## Table of densities of states near the Fermi level: crystals that contain tellurium

FLEUR calculations with LDA (VWN) gave the densities of states near the Fermi level of the 9 crystals that contain tellurium set out in the table. Before these calculations, all structures were relaxed with rVV10. The column of mean atomic mass comes from the chemical formula, not from the calculations.

```
crystal             mean atomic mass (u)  DOS within 0.2 eV of the Fermi level (states/eV per atom)
ZrSnTe2S2 (P-6m2)                     88                                                       0.38
SiSnTe (P4/nmm)                       91                                                       0.47
NbFeTe2Se2 (P-6m2)                    94                                                       0.94
V2Ge2Te5 (P-3m1)                      98                                                       0.90
ZrWTe2S2 (P-6m2)                      99                                                       0.59
Ga2Ge2Te5 (P-3m1)                    103                                                       0.44
Ga2GeTe4 (R-3m)                      103                                                       0.43
NbWTe4 (P-6m2)                       131                                                       0.57
PtMoTe4 (P-6m2)                      134                                                       0.49
```

For density of states near the Fermi level, the extremes are NbFeTe2Se2 at 0.94 states/eV per atom and ZrSnTe2S2 at 0.38 states/eV per atom, the former being the highest and the latter the lowest in the set. Sorting by density of states near the Fermi level does not bring the mean atomic mass into any recognisable order here.